## Computed surface energy and mean nearest-neighbour distance for a set of films that contain arsenic

Listed in the table are the surface energy and mean nearest-neighbour distance of 11 films that contain arsenic, computed with MACE-MPA-0 using the MACE code.

| crystal | crystal structure | film | surface energy (J/m²) | mean nearest-neighbour distance (Å) |
|---|---|---|---|---|
| Ta2AsP(010) | Imm2 | 10.2 Å | 2.189 | 2.5224 |
| TaNbAsP(010) | Pc | 14.3 Å | 1.649 | 2.5155 |
| BaFe2As2(101) | I4/mmm | 3.7 Å | 0.949 | 2.5536 |
| InPt2As(100) | Pmn2_1 | 7.4 Å | 0.902 | 2.5356 |
| Al4GaAsP4(010) | Cm | 7.9 Å | 0.768 | 2.3479 |
| AlAs(110) | zinc blende | 16.1 Å | 0.653 | 2.4560 |
| SrNi2As2(101) | I4/mmm | 3.9 Å | 0.642 | 2.4570 |
| Ga3AlAs4(010) | Cm | 5.9 Å | 0.533 | 2.4486 |
| In2AsP(110) | I-42d | 6.3 Å | 0.533 | 2.5666 |
| Ga4InAs5(11-20) | R3m | 4.1 Å | 0.474 | 2.4599 |
| Ga3Sb2As(110) | Cmc2_1 | 8.3 Å | 0.402 | 2.5285 |

We looked for a connection between surface energy and mean nearest-neighbour distance in these data but found none that is clear. The mean nearest-neighbour distance is largest for In2AsP(110) (2.5666 Å) and smallest for Al4GaAsP4(010) (2.3479 Å).